# Crystals that contain arsenic, volumes per atom

We calculated volumes per atom for 7 crystals that contain arsenic with GFN1-xTB, running tblite 0.8.0. The values follow. Unlike the other columns, mean atomic mass is taken from the formula, not calculated.

```
crystal,mean atomic mass (u),volume per atom (Å³)
Al4AsP3 (P6_3mc),34.47,21.429
Al2In2AsP3 (Pm),56.43,23.866
Al5Ga3As8 (P1),58.97,22.525
Al3SbAs4 (P-43m),62.80,23.727
GaIn4As4N (Imm2),84.27,23.989
In4As3N (P-43m),87.26,24.605
In4As3P (P-43m),89.38,27.655
```

Broadly, mean atomic mass rises with volume per atom. Al2In2AsP3 and Al5Ga3As8 go against this tendency. The volume per atom of Al2In2AsP3 is 23.866 Å³ and that of Al5Ga3As8 is 22.525 Å³, but the mean atomic mass of Al2In2AsP3, 56.43 u, is lower than that of Al5Ga3As8, 58.97 u. With volume per atom 23.866 Å³ for Al2In2AsP3 and 23.989 Å³ for GaIn4As4N, the two are close, yet their mean atomic masses differ clearly: 56.43 u against 84.27 u. The largest volume per atom is that of In4As3P, at 27.655 Å³, and the smallest is that of Al4AsP3, at 21.429 Å³. Mean volume per atom: 22.887 Å³ for the 4 crystals that contain aluminium, 25.416 Å³ for the others.